The 10 crystals that contain tantalum below are listed with their band gap and electronic permittivity, computed by r2SCAN+D3(BJ) in the unnamed code.

```
crystal,structure,band gap (eV),electronic relative permittivity
LiTaO2,P6_3/mmc,2.14,7.38
TaAgO3,cubic perovskite,2.39,5.77
RbTaO3,cubic perovskite,2.53,5.14
K2TaNbO6,Imm2,2.46,5.00
KLiTa2O6,Fm-3m,2.75,4.79
TaBO4,I4_1/amd,4.08,4.78
LiTaO3,cubic perovskite,2.87,4.67
TaNbIn2O8,P2,3.96,4.66
Ba2LaTaO6,C2/m,4.14,4.32
LiTaO3,R-3,4.98,3.91
```

A higher electronic permittivity mostly goes with a smaller band gap in these crystals. A deviation: RbTaO3 has electronic permittivity 5.14 and band gap 2.53 eV, while K2TaNbO6 has electronic permittivity 5.00 and band gap 2.46 eV. Although the electronic permittivity of RbTaO3 is higher, its band gap is larger. The electronic permittivity is highest for LiTaO2 and lowest for LiTaO3 (R-3), at 7.38 and 3.91 respectively.